This table holds calculated Debye temperature, bulk modulus, formation energy and minimum optical phonon frequency for 7 crystals of space group P1. The calculations used SevenNet-l3i5+D3(BJ) as implemented in SevenNet.

| crystal | elastic Debye temperature (K) | bulk modulus (GPa) | formation energy (eV/atom) | min. optical phonon at Γ (cm⁻¹) |
|---|---|---|---|---|
| Si11GeN16 | 911.9 | 218.59 | -1.1556 | 157.0 |
| ZrHf2Si3O12 | 249.3 | 38.02 | -3.0063 | 32.7 |
| ZrSi3Sn2O12 | 340.5 | 32.27 | -2.3616 | 42.1 |
| Mg3Ti2ZnSi2O12 | 567.8 | 99.62 | -2.7409 | 114.3 |
| ZrHf3O8 | 466.8 | 175.29 | -3.5702 | 117.5 |
| ZrNb2Si3O12 | 277.4 | 36.88 | -2.5968 | 37.1 |
| Mg3ZnSi2Sn2O12 | 470.4 | 103.76 | -2.2872 | 109.1 |

Range of the bulk modulus: from 32.27 GPa for ZrSi3Sn2O12 to 218.59 GPa for Si11GeN16. Where the minimum optical phonon frequency is higher, the bulk modulus is usually higher too. One case against the trend: for ZrSi3Sn2O12 the minimum optical phonon frequency is 42.1 cm⁻¹ and the bulk modulus is 32.27 GPa, for ZrHf2Si3O12 the minimum optical phonon frequency is 32.7 cm⁻¹ and the bulk modulus is 38.02 GPa. The higher minimum optical phonon frequency here comes with the lower bulk modulus. Mean bulk modulus: 70.61 GPa for the 4 crystals that contain zirconium, 140.66 GPa for the rest.